**Calculated values for point defects in crystals that contain silver: maximum gap near the Fermi level and defect formation energy**

Collected below are the maximum gap near the Fermi level and defect formation energy of 7 point defects in crystals that contain silver, obtained from PBE calculations carried out with GPAW 26.7.0.

| crystal | crystal structure | defect | max. gap near the Fermi level (eV) | defect formation energy (eV) |
|---|---|---|---|---|
| AlGaAg2Se4 | I-4 | Se vacancy, cell of 39 atoms | 1.01 | 2.629 |
| Na5AgF6 | P2/m | Na vacancy (site 3 of 3), cell of 23 atoms | 2.92 | 4.053 |
| Ag4Br3Cl | Pm-3m | Cl interstitial, cell of 33 atoms | 0.78 | 0.543 |
| Na5Ag3O4 | I4/mmm | Na vacancy (10-fold site), cell of 23 atoms | 0.56 | 1.887 |
| Cd2AgCCl | P4mm | Cl vacancy, cell of 29 atoms | 0.64 | 1.939 |
| KAgGeF6 | F-43m | K vacancy, cell of 35 atoms | 2.82 | 4.968 |
| In2CuAgS4 | I-4 | Ag vacancy, cell of 31 atoms | 0.31 | 0.731 |

At the upper end of the defect formation energy values stands the K vacancy in KAgGeF6 with 4.968 eV. The lower end is held by the Cl interstitial in Ag4Br3Cl, with 0.543 eV. Crystals with a larger maximum gap near the Fermi level tend to have a higher defect formation energy as well. A comparison of the Cl interstitial in Ag4Br3Cl with the Na vacancy in Na5Ag3O4 runs the other way. With 0.78 eV against 0.56 eV, the maximum gap near the Fermi level of the Cl interstitial in Ag4Br3Cl is larger, while its defect formation energy, 0.543 eV against 1.887 eV, is lower.